Calculated here with optB86b-vdW in VASP: density of states near the Fermi level and work function of 8 films that contain silicon, one row per crystal. Before these calculations, all crystal structures had been relaxed with LDA.

| crystal | crystal structure | film | DOS within 0.2 eV of the Fermi level (states/eV per atom) | work function (eV) |
|---|---|---|---|---|
| Si3Ge3Sn2C2(11-20) | R3m | 7.4 Å | 0.3 | 4.548 |
| MoSi2(001) | – | 8 Å, Si at the surface | 0.5 | 4.601 |
| TiWSi4(110) | F222 | 8.0 Å | 0.5 | 4.479 |
| Ni3SiGe2(100) | – | 8 Å, Si at the surface | 0.5 | 4.919 |
| TiSi2(010) | Fddd | 10.2 Å | 0.5 | 4.798 |
| MoSiGe(001) | – | 8 Å, Ge at the surface | 0.6 | 4.566 |
| MoSiAs(001) | – | 8 Å, As at the surface | 0.7 | 4.831 |
| AlMoSi(001) | – | 8 Å, Al at the surface | 0.7 | 3.494 |

No clear relation between density of states near the Fermi level and work function shows up in this table. At the top of the range sits Ni3SiGe2(100), with a work function of 4.919 eV. AlMoSi(001) is at the bottom with 3.494 eV.